**Calculated mean nearest-neighbour distance, density and density of states near the Fermi level for crystals of space group Pmmn**

With PBE in SIESTA, the mean nearest-neighbour distance, density and density of states near the Fermi level were calculated for 18 crystals of space group Pmmn. The results are listed in the table. The column of mean atomic mass comes from the formula, not from the calculations.

| crystal | mean atomic mass (u) | mean nearest-neighbour distance (Å) | density (g/cm³) | DOS within 0.2 eV of the Fermi level (states/eV per atom) |
|---|---|---|---|---|
| FeNi3 | 58.0 | 2.49 | 8.6 | 0.88 |
| NiPd2Sn | 97.6 | 2.75 | 10.5 | 0.56 |
| NiAg2Sn | 98.3 | 2.77 | 9.5 | 0.47 |
| NiCu2Sn | 76.1 | 2.61 | 9.0 | 0.46 |
| ZrTiSi2 | 48.8 | 2.63 | 4.8 | 0.44 |
| InSb | 118.3 | 3.08 | 6.9 | 0.43 |
| Cu2SnBi | 113.7 | 2.69 | 8.7 | 0.39 |
| HfTiN2 | 63.6 | 2.18 | 9.7 | 0.37 |
| AgAu3 | 174.7 | 2.94 | 15.8 | 0.32 |
| AlCu3 | 54.4 | 2.59 | 7.3 | 0.32 |
| InAu3 | 176.4 | 2.98 | 15.2 | 0.32 |
| ScTiN2 | 30.2 | 2.15 | 4.8 | 0.32 |
| Au3Pd | 174.3 | 2.87 | 16.5 | 0.29 |
| NiSi | 43.4 | 2.37 | 6.2 | 0.29 |
| Cu3Ge | 65.8 | 2.60 | 8.5 | 0.28 |
| Cu3Sn | 77.3 | 2.62 | 8.8 | 0.27 |
| AlCu | 45.3 | 2.54 | 5.5 | 0.27 |
| AlAg | 67.4 | 2.74 | 6.6 | 0.26 |

Of all entries, the density of states near the Fermi level of FeNi3 is highest (0.88 states/eV per atom). That of AlAg is lowest (0.26 states/eV per atom). In this table, no clear relation is seen between density of states near the Fermi level and density. A mean density of states near the Fermi level of 0.53 states/eV per atom is obtained for the 5 crystals that contain nickel. The remaining crystals give 0.33 states/eV per atom.